For each of 12 point defects in crystals that contain oxygen, the table shows the maximum atomic spin moment and gap between filled and empty levels. These are calculated values (PBE, GPAW 26.7.0).

\begin{tabular}{lrrrr}
\hline
crystal & crystal structure & defect & max. spin moment of an atom (μB) & gap between filled and empty levels (eV) \\
\hline
Al2O3 & R-3c & H interstitial, cell of 41 atoms & 0.238 & 1.94 \\
ZrP2H2O6 & – & H vacancy, sheet, cell of 32 atoms & 0.259 & 1.63 \\
YFe3B4O12 & R32 & Co-doped, cell of 40 atoms & 4.041 & 0.40 \\
MnO2 & P4\_2nm & Fe-doped, cell of 36 atoms & 2.531 & 0.22 \\
KIO4 & I4\_1/a & Se-doped, cell of 24 atoms & 0.145 & 0.14 \\
AlIn3O6 & R3 & In vacancy (site 2 of 3), cell of 39 atoms & 0.308 & 0.10 \\
MgZn3O4 & Pmm2 & P-doped, cell of 32 atoms & 0.240 & 0.07 \\
Zn2Al3GaO8 & R-3m & Cu-doped, cell of 28 atoms & 0.602 & 0.00 \\
MgZnO2 & R3m & Mg vacancy, cell of 27 atoms & 0.220 & 0.00 \\
MgZn2O3 & P3m1 & Zn vacancy (site 2 of 2), +0.75\% biaxial strain in the (0001) plane, cell of 23 atoms & 0.267 & 0.00 \\
Mg2Zn2CdO5 & R3m & Mg vacancy (site 1 of 2), cell of 29 atoms & 0.254 & 0.00 \\
ScZnInO4 & Imma & In vacancy, cell of 27 atoms & 0.257 & 0.00 \\
\hline
\end{tabular}

The gap between filled and empty levels and the maximum atomic spin moment show no clear relation in this table.